Films with (100) faces: mean nearest-neighbour distance and minimum direct gap

This entry collects mean nearest-neighbour distance and minimum direct gap of 11 films with (100) faces. We calculated everything with r2SCAN, using VASP.

| crystal | crystal structure | film | mean nearest-neighbour distance (Å) | minimum direct gap (eV) |
|---|---|---|---|---|
| InCl(100) | Cmcm | 4.3 Å | 2.821 | 2.901 |
| SnPbTeS(100) | Pmmn | 8.7 Å | 2.738 | 0.700 |
| SrBrF(100) | P4/nmm | 4.2 Å | 2.648 | 5.475 |
| AlIn2SbAs2(100) | Imm2 | 4.4 Å | 2.540 | 1.649 |
| BaSrF4(100) | P4/nmm | 6.3 Å | 2.520 | 6.022 |
| Zn2CdSeS2(100) | I-4m2 | 5.9 Å | 2.358 | 2.265 |
| Al2AsP(100) | Pmn2_1 | 7.9 Å | 2.349 | 2.181 |
| YSc2InN4(100) | I4/mmm | 4.6 Å | 2.193 | 1.497 |
| HfSnO4(100) | P2_1/m | 11.3 Å | 1.985 | 2.737 |
| Sr2MgWO6(100) | I4/m | 5.6 Å | 1.953 | 3.076 |
| Al2O3(100) | C2/m | 17.2 Å | 1.783 | 5.474 |

Sorting by minimum direct gap leaves the mean nearest-neighbour distance column without any clear trend. The mean nearest-neighbour distance runs from 1.783 Å for Al2O3(100) up to 2.821 Å for InCl(100). SrBrF(100) and Al2O3(100) have nearly the same minimum direct gap (5.475 eV and 5.474 eV) but clearly different mean nearest-neighbour distances: 2.648 Å and 1.783 Å.